Computed net spin moment per atom and formation energy for crystals that contain palladium

The table holds 13 crystals that contain palladium. It lists their net spin moment per atom and formation energy. Quantum ESPRESSO was used to compute these with PBEsol. The mean atomic mass is not a calculated result. It follows from the formula.

| crystal | net moment per atom (μB) | formation energy (eV/atom) | mean atomic mass (u) |
|---|---|---|---|
| AlGaCoPd (P4mm) | 0.117 | -0.581 | 65.5 |
| CoPd4PtSi2Ge (Pm) | 0.102 | -0.538 | 89.8 |
| Li2MgMnPd4 (R-3m) | 0.559 | -0.438 | 64.9 |
| GaCo6PdN2 (P4/mmm) | 0.702 | -0.144 | 55.8 |
| Fe2PdPt (P4/mmm) | 1.617 | -0.142 | 103.3 |
| MnFePd2 (Pmmm) | 0.000 | -0.111 | 80.9 |
| FePd3 (Cu3Au type) | 1.087 | -0.098 | 93.8 |
| MnFeNi3Pd3 (Pmm2) | 1.218 | -0.084 | 75.8 |
| FeCoNiPd (Pmmm) | 1.408 | -0.017 | 70.0 |
| FeCo2Pd2 (R3m) | 1.357 | 0.064 | 77.3 |
| Co3Pd (Cu3Au type) | 1.411 | 0.074 | 70.8 |
| CoNi2Pd (P2/m) | 0.877 | 0.078 | 70.7 |
| Fe2Pd (P6_3/mmc) | 1.983 | 0.171 | 72.7 |

Of all crystals here, Fe2Pd has the largest net spin moment per atom. Its value is 1.983 μB. The smallest net spin moment per atom is that of MnFePd2, at 0.000 μB. The net spin moment per atom mostly grows with the formation energy. A few crystals may break this pattern. Compare CoNi2Pd with Fe2PdPt. The formation energy is higher for CoNi2Pd, at 0.078 eV/atom against -0.142 eV/atom. The net spin moment per atom of CoNi2Pd, 0.877 μB, is nevertheless smaller than that of Fe2PdPt, 1.617 μB. These results do not tell us whether every crystal here can be made. Some of them exist only on paper.